Crystals of space group Cm: calculated density and mean nearest-neighbour distance

Calculations with PBE+D3(BJ) in the unnamed code have given us the density and mean nearest-neighbour distance of 8 crystals of space group Cm, which are set out in the table below. We list the mean atomic mass only for reference, since it follows from the chemical formula and not from the calculations.

```
crystal     density (g/cm³)  mean atomic mass (u)  mean nearest-neighbour distance (Å)
InBi2SbTe6             7.28                142.01                                3.012
Bi2Sb4Te9              7.06                136.89                                3.044
HfTeSe                 7.93                128.35                                2.731
ZrTaTe2Se2             7.72                114.22                                2.693
SnTeICl                4.85                102.16                                2.855
Sb4Te3S3               5.79                 96.60                                2.778
TiWSnSe6               6.94                 91.58                                2.569
Nb2Br5Cl3              4.21                 69.17                                2.484
```

There is a general tendency for the mean nearest-neighbour distance to be larger where the mean atomic mass is higher, even if not every crystal follows it. The comparison between HfTeSe and SnTeICl runs the other way. Although the mean atomic mass of HfTeSe is higher, at 128.35 u against 102.16 u, its mean nearest-neighbour distance is smaller, at 2.731 Å against 2.855 Å.